All values of minimum optical phonon frequency, bulk modulus and elastic constant C13 in this table come from GFN1-xTB calculations performed with tblite 0.8.0 on 7 crystals of space group P-4m2.

```
crystal   min. optical phonon at Γ (cm⁻¹)  bulk modulus (GPa)  C13 (GPa)
Si14GeSn                             70.4               82.08      61.72
Si3Sn                                73.2               80.36      64.93
GaInP2                               69.2               72.08      57.05
Al6AsP5                              65.7               69.45      53.53
AlIn5P6                              43.2               69.07      57.25
Al4As3P                              54.7               68.65      55.86
In6AsP5                              31.5               65.13      54.75
```

There is a general tendency for the minimum optical phonon frequency to be higher where the bulk modulus is higher. This does not hold for Si14GeSn compared with Si3Sn. With a higher bulk modulus, 82.08 GPa versus 80.36 GPa, Si14GeSn nonetheless has a lower minimum optical phonon frequency, 70.4 cm⁻¹ versus 73.2 cm⁻¹. With 73.2 cm⁻¹, Si3Sn shows the highest minimum optical phonon frequency in the table, while the lowest minimum optical phonon frequency, 31.5 cm⁻¹, belongs to In6AsP5. Despite nearly equal bulk modulus (69.45 GPa for Al6AsP5, 69.07 GPa for AlIn5P6), these two crystals differ clearly in minimum optical phonon frequency (65.7 cm⁻¹ and 43.2 cm⁻¹).